Mean nearest-neighbour distance and work function of films with (110) faces

I calculated the mean nearest-neighbour distance and work function of 16 films with (110) faces with PBEsol, running VASP 6.6.1, and set out the values in the table below.

| crystal | crystal structure | film | mean nearest-neighbour distance (Å) | work function (eV) |
|---|---|---|---|---|
| In2Pb3Bi5(110) | – | 12 Å, In at the surface | 3.35 | 3.85 |
| InBi(110) | zinc blende | 11.9 Å | 2.90 | 4.12 |
| MgZrInRu(110) | P4mm | 9.3 Å | 2.73 | 4.17 |
| LaSb2(110) | Cmce | 4.4 Å | 2.98 | 4.22 |
| PdSn4(110) | Ccce | 8.4 Å | 2.69 | 4.27 |
| NbCoSn(110) | half-Heusler | 6.2 Å | 2.49 | 4.39 |
| Fe3Ni2(110) | C2/m | 11.2 Å | 2.39 | 4.78 |
| ZnCu(110) | CsCl type | 10.3 Å | 2.50 | 4.79 |
| TiCuRuW(110) | P4mm | 6.6 Å | 2.53 | 4.84 |
| ZnNi2Cu(110) | Heusler | 8.0 Å | 2.42 | 4.88 |
| WSnTe4(110) | Imma | 8.4 Å | 2.69 | 4.91 |
| Fe3CoNiPt(110) | P4mm | 5.6 Å | 2.43 | 4.96 |
| PdRh(110) | – | 8 Å, Pd at the surface | 2.64 | 5.21 |
| MnCoB4(110) | Pmm2 | 7.1 Å | 1.81 | 5.25 |
| SbO2(110) | C2/c | 7.9 Å | 1.97 | 6.35 |
| RhO2(110) | rutile | 9.5 Å | 1.93 | 6.48 |

No crystal in the table exceeds In2Pb3Bi5(110) in mean nearest-neighbour distance (3.35 Å), and none falls below MnCoB4(110) (1.81 Å). By and large, mean nearest-neighbour distance and work function run against each other in this table. A counterexample: PdRh(110) (mean nearest-neighbour distance 2.64 Å, work function 5.21 eV) and Fe3Ni2(110) (mean nearest-neighbour distance 2.39 Å, work function 4.78 eV). The mean nearest-neighbour distance of PdRh(110) is larger, yet its work function is larger.